Using PBE+D3(BJ) in VASP 6.6.1, we calculated the mean nearest-neighbour distance and elastic constant C44 of 18 crystals of two elements, and the results are listed below.

| crystal | structure | mean nearest-neighbour distance (Å) | C44 (GPa) |
|---|---|---|---|
| GaP | zinc blende | 2.3578 | 68 |
| GaAs | zinc blende | 2.4596 | 54 |
| LaH2 | fluorite | 2.4228 | 48 |
| SiS2 | I-42d | 2.1406 | 40 |
| GaSb | zinc blende | 2.6554 | 38 |
| NiTe2 | Pa-3 | 2.6050 | 35 |
| InBi | P4/nmm | 3.1348 | 32 |
| CdO | zinc blende | 2.2150 | 27 |
| HfO2 | P6_3mc | 2.0978 | 19 |
| SnS2 | P6_3mc | 2.5818 | 11 |
| InS | P-6m2 | 2.5331 | 11 |
| GaSe | P6_3mc | 2.4600 | 10 |
| InTe | P6_3/mmc | 2.8245 | 9 |
| VI2 | CdI2 type | 2.8126 | 8 |
| CuO | P4_2/mmc | 1.9451 | 8 |
| MnCl2 | P4_2/nmc | 2.3616 | 5 |
| SbI3 | P-31m | 3.0320 | 4 |
| SnO2 | P3_221 | 1.9696 | 1 |

No clear pattern connects elastic constant C44 with mean nearest-neighbour distance across the table. The table spans elastic constant C44 values from 1 GPa for SnO2 up to 68 GPa for GaP.

Moving one element down its group gives the series GaP 68 GPa, GaAs 54 GPa, GaSb 38 GPa. The elastic constant C44 decreases at each step. Of the crystals listed, 4 contain gallium. Their mean elastic constant C44 is 42 GPa, while the others have a mean of 18 GPa.